## Results for crystals of space group Fm-3m that contain oxygen: density of states near the Fermi level and net spin moment per atom

This table holds calculated density of states near the Fermi level and net spin moment per atom for 8 crystals of space group Fm-3m that contain oxygen. The calculations used PBE and were run in CP2K. I took the structures from an earlier relaxation with PBEsol.

```
crystal    DOS within 0.2 eV of the Fermi level (states/eV per atom)  net moment per atom (μB)
SrMn2PbO6                                                        0.2                       0.6
Ba2FeWO6                                                         0.2                       0.4
Ba2RuSnO6                                                        0.5                       0.2
HfRuSn2O6                                                        0.3                       0.2
TaRuSn2O6                                                        0.3                       0.1
Sr2TiReO6                                                        0.4                       0.0
CaRu2GeO6                                                        1.1                       0.0
SrRu2PbO6                                                        1.1                       0.0
```

Where the net spin moment per atom is larger, the density of states near the Fermi level is mostly lower. Ba2RuSnO6 does not follow this: its net spin moment per atom is larger than that of TaRuSn2O6 (0.2 μB against 0.1 μB), yet its density of states near the Fermi level is higher (0.5 states/eV per atom against 0.3 states/eV per atom). Crystals that contain ruthenium (5 of them) average 0.7 states/eV per atom in density of states near the Fermi level, while the others average 0.3 states/eV per atom.